Calculated band gap, minimum optical phonon frequency and maximum zone-centre phonon frequency without LO shift of crystals of space group R-3m that contain antimony

Calculated values of band gap, minimum optical phonon frequency and maximum zone-centre phonon frequency without LO shift are given below for 6 crystals of space group R-3m that contain antimony. All calculations were performed with PBE+D3 in CP2K 2026.2.

| crystal | band gap (eV) | min. optical phonon at Γ (cm⁻¹) | max. phonon at Γ, no LO shift (cm⁻¹) |
|---|---|---|---|
| LiSbS2 | 1.0 | 47.12 | 294 |
| LiSbSe2 | 0.6 | 50.39 | 253 |
| LiSbTe2 | 0.5 | 20.35 | 212 |
| Sb2Se3 | 0.0 | 54.07 | 206 |
| Sb2Te3 | 0.0 | 50.78 | 162 |
| Sb | 0.0 | 103.06 | 147 |

Where the band gap is larger, the maximum zone-centre phonon frequency without LO shift is usually higher too. Among the listed crystals, 3 contain lithium. Their mean band gap is 0.7 eV, compared with 0.0 eV for the rest. The band gap decreases steadily down the group in the series LiSbS2 1.0 eV, LiSbSe2 0.6 eV, LiSbTe2 0.5 eV, in which only one element is varied. Band gaps are usually underestimated by PBE+D3 relative to measurement.